## Point defects in crystals that contain tellurium: change in volume per atom and distance to the site's neighbours

The table lists the change in volume per atom and distance to the site's neighbours of 16 point defects in crystals that contain tellurium, calculated with PET-MAD-S 1.6+D3(BJ) in UPET.

```
crystal,crystal structure,defect,change in volume (%),mean distance to neighbours (Å)
Bi2Te2S,R-3m,"As-doped, cell of 35 atoms",-0.91,2.7909
GaInTeSe,R3m,25% Br,3.56,2.7794
Sb4Te3Se3,P-1,"P-doped, cell of 30 atoms",-1.11,2.6296
LiGaTe2,R3m,7.69% Hg,1.07,2.8247
WTeS,C2/m,12.5% In,3.81,2.4906
HgTe,zinc blende,"Zn-doped, cell of 32 atoms",-1.44,2.6458
ZnTe,wurtzite,"Sn-doped, cell of 36 atoms",2.54,2.9240
Hg4Te3Se,P-43m,16.7% Sb,-0.42,2.7150
ZnCdTe2,R3m,14.3% Al,-1.08,2.6282
GaCuTe2,I-42d,"Cd-doped, cell of 40 atoms",1.91,2.7891
Zn3Cd3TeS5,P3m1,"Al-doped, cell of 36 atoms",0.81,2.3272
WMoTe2S2,P3m1,"Se-doped, cell of 24 atoms",1.19,2.5465
MgAg2SnTe4,I-42m,"Zn-doped, cell of 40 atoms",-0.82,2.6598
Te,P3_221,3.7% Sb,-1.14,2.9278
LiIn2AgTe4,I-4,"Na-doped, cell of 32 atoms",1.95,2.9122
Bi2TeSe,P3m1,16.7% Sn,-0.76,3.1512
```

No consistent relation between the change in volume per atom and the distance to the site's neighbours is apparent here. At 3.81 %, the change in volume per atom of WTeS with 12.5% In is the largest in the set. That of Zn-doped HgTe, -1.44 %, is the smallest. Averaged over the 3 crystals that contain gallium, the change in volume per atom is 2.18 %, against 0.20 % for the rest.